The table below lists the substitution energy, distance to the site's neighbours and change in volume per atom of 8 point defects in crystals that contain silicon. All values were calculated with PET-OMat-S+D3(BJ) in UPET.

| crystal | crystal structure | defect | substitution energy (eV) | mean distance to neighbours (Å) | change in volume (%) |
|---|---|---|---|---|---|
| Si3SnC4 | P3m1 | Ga-doped, +1.5% biaxial strain in the (0001) plane, cell of 32 atoms | -0.554 | 2.0179 | -0.6 |
| SiGe5N8 | Pm | B-doped, cell of 28 atoms | 0.108 | 1.6077 | -4.0 |
| NaSi | C2/c | Sb-doped, cell of 32 atoms | 0.186 | 2.7001 | 1.9 |
| Ti5Pd3Si8 | Pm | Au-doped, cell of 32 atoms | 1.479 | 2.6465 | 0.9 |
| Si2GeO6 | C2 | B-doped, cell of 36 atoms | 3.549 | 1.4831 | -3.7 |
| SiC | zinc blende | Cu-doped, cell of 54 atoms | 5.281 | 1.9806 | 0.4 |
| Si2N2O | Cmc2_1 | Sb-doped, cell of 30 atoms | 6.063 | 2.0534 | 3.5 |
| V2SiS2N2 | P-6m2 | Se-doped, −2.4% biaxial strain in the (0001) plane, cell of 28 atoms | 7.397 | 2.1250 | 2.6 |

In most cases, a larger change in volume per atom goes together with a larger distance to the site's neighbours. A comparison of Sb-doped Si2N2O with Sb-doped NaSi runs against this tendency: Sb-doped Si2N2O has a larger change in volume per atom (3.5 % against 1.9 %), and yet its distance to the site's neighbours, 2.0534 Å, is smaller than the 2.7001 Å of Sb-doped NaSi. The largest change in volume per atom in the table belongs to Sb-doped Si2N2O, with 3.5 %, and the smallest change in volume per atom to B-doped SiGe5N8, with -4.0 %.